With r2SCAN in VASP, the band gaps were calculated for 9 crystals of four elements. The table collects the results. The column for mean atomic mass comes straight from the formula of each crystal, not from the calculations.

```
crystal      structure  mean atomic mass (u)  band gap (eV)
K3Mg4SiF12          P1                 23.53           2.51
BeCu2SiS4        I-42m                 36.55           1.88
Zn3Sb4O6F6       I-43m                 47.01           3.23
BeCu2SnS4          I-4                 47.88           0.92
BaAlSiH           P3m1                 48.35           0.97
Cu2IrSiS4        I-42m                 59.45           0.00
BeCu2GeSe4         I-4                 65.58           0.62
Ag2HgSiSe4         I-4                 95.04           0.73
Pb5Bi2Te2S6      P-3m1                126.77           0.97
```

Across the table, a smaller band gap is mostly found in crystals whose mean atomic mass is higher. One exception is Pb5Bi2Te2S6: its mean atomic mass is higher than that of Cu2IrSiS4 (126.77 u against 59.45 u), yet its band gap is larger, at 0.97 eV against 0.00 eV. At the top end of the band gap range stands Zn3Sb4O6F6 with 3.23 eV. The bottom end is Cu2IrSiS4 with 0.00 eV.